Work function and density of states near the Fermi level of films with (10-11) faces

Below are 11 films with (10-11) faces. The columns give their work function and density of states near the Fermi level. These values come from HSE06 calculations in the unnamed code. All structures had been relaxed with r2SCAN before this step.

```
crystal        crystal structure    film  work function (eV)  DOS within 0.2 eV of the Fermi level (states/eV per atom)
VB2(10-11)                P6/mmm  11.7 Å                 4.5                                                       0.23
Ag(10-11)               P6_3/mmc   4.2 Å                 4.5                                                       0.26
AgSnBi(10-11)               R-3m  11.5 Å                 4.4                                                       0.33
Cu3Ge(10-11)            P6_3/mmc  12.2 Å                 4.4                                                       0.23
Ti(10-11)                 P6/mmm  15.9 Å                 4.0                                                       0.62
Ta6Al7(10-11)               R-3m  13.1 Å                 4.0                                                       0.48
Ta2N(10-11)                P-31m   6.7 Å                 3.6                                                       0.43
Ti3Sn(10-11)            P6_3/mmc  10.3 Å                 3.5                                                       0.70
MgB2(10-11)               P6/mmm   8.5 Å                 3.4                                                       0.20
ZrO(10-11)                 P-62m  10.4 Å                 3.1                                                       0.14
Ba2Sr7(10-11)              P-3m1  10.5 Å                 2.5                                                       1.30
```

The density of states near the Fermi level ranges from 0.14 states/eV per atom to 1.30 states/eV per atom. The low end is ZrO(10-11). The high end is Ba2Sr7(10-11). The work function and the density of states near the Fermi level seem unrelated in this set.